The table below lists 12 nitrogen vacancies in crystals that contain oxygen with their defect formation energy and maximum gap near the Fermi level. All of these values come from PBE calculations run in VASP.

| crystal | crystal structure | defect | defect formation energy (eV) | max. gap near the Fermi level (eV) |
|---|---|---|---|---|
| Li16Nb2N8O | R-3 | N vacancy (site 1 of 2), cell of 26 atoms | 4.249 | 1.4 |
| Si2N2O | Cmc2_1 | N vacancy, cell of 39 atoms | 5.361 | 1.7 |
| TaNbAl2N4O2 | P1 | N vacancy (site 4 of 4), cell of 29 atoms | 4.084 | 1.5 |
| LiSiNO | Pca2_1 | N vacancy, cell of 31 atoms | 5.349 | 2.1 |
| NaCNO | R3m | N vacancy, cell of 31 atoms | 3.407 | 4.2 |
| Ga3NO3 | R-3m | N vacancy, cell of 27 atoms | 3.110 | 0.9 |
| TaAlN2O | Cc | N vacancy (next to 1 Al and 2 Ta), cell of 39 atoms | 4.347 | 1.6 |
| TiSiN2O | Cc | N vacancy (next to 2 Si and 1 Ti), cell of 29 atoms | 4.155 | 1.6 |
| Ti2N2O | Cmc2_1 | N vacancy, cell of 29 atoms | 3.844 | 1.0 |
| Ge2N2O | Cmc2_1 | N vacancy, cell of 29 atoms | 2.645 | 1.2 |
| AgNO3 | R3c | N vacancy, cell of 39 atoms | 2.242 | 0.6 |
| NiN2O6 | Pa-3 | N vacancy, cell of 35 atoms | 2.483 | 0.6 |

Roughly speaking, the crystals that have the higher defect formation energy are also the ones with the larger maximum gap near the Fermi level, though there are exceptions. Not every pair fits. For the N vacancy in Li16Nb2N8O the defect formation energy is 4.249 eV and for the N vacancy in NaCNO it is 3.407 eV, so the N vacancy in Li16Nb2N8O is ahead there. Its maximum gap near the Fermi level, however, is smaller: 1.4 eV for the N vacancy in Li16Nb2N8O, 4.2 eV for the N vacancy in NaCNO. These defect energies are for neutral defects, with atoms exchanged with the pure elements.